**Minimum direct gaps of crystals of three elements**

We run revPBE+D3(BJ) calculations in CP2K 2026.2 on 12 crystals of three elements and collect their minimum direct gaps in the table below. The structures we start from come out of an earlier relaxation with PBE+D3(BJ), not with the method used here. Unlike the other columns, the mean atomic mass follows from the formula rather than from the calculations.

| crystal | structure | minimum direct gap (eV) | mean atomic mass (u) |
|---|---|---|---|
| AlB5N6 | R32 | 3.763 | 13.8 |
| HgSO4 | Pmn2_1 | 1.826 | 49.4 |
| CaPbF4 | P4/nmm | 4.255 | 53.9 |
| ZnSnO2 | P4mm | 1.861 | 54.0 |
| BaSnF4 | P4/nmm | 3.671 | 55.3 |
| SrPbF4 | P4/nmm | 4.254 | 61.8 |
| CdSnO2 | P4mm | 1.147 | 65.8 |
| BaPbF4 | P4/nmm | 4.197 | 70.1 |
| GeAsSe | Pnna | 1.332 | 75.5 |
| GaIn3Se4 | Cm | 0.383 | 91.3 |
| GaIn3Se4 | Pm | 0.399 | 91.3 |
| AuTeI | P2_1/c | 0.877 | 150.5 |

When the mean atomic mass goes up, the minimum direct gap mostly goes down. SrPbF4 breaks this: its mean atomic mass is 61.8 u against 49.4 u for HgSO4, so it has the higher mean atomic mass, yet its minimum direct gap of 4.254 eV is larger than the 1.826 eV of HgSO4. If we scan the minimum direct gap column, CaPbF4 comes out on top and GaIn3Se4 (Cm) ends up at the bottom.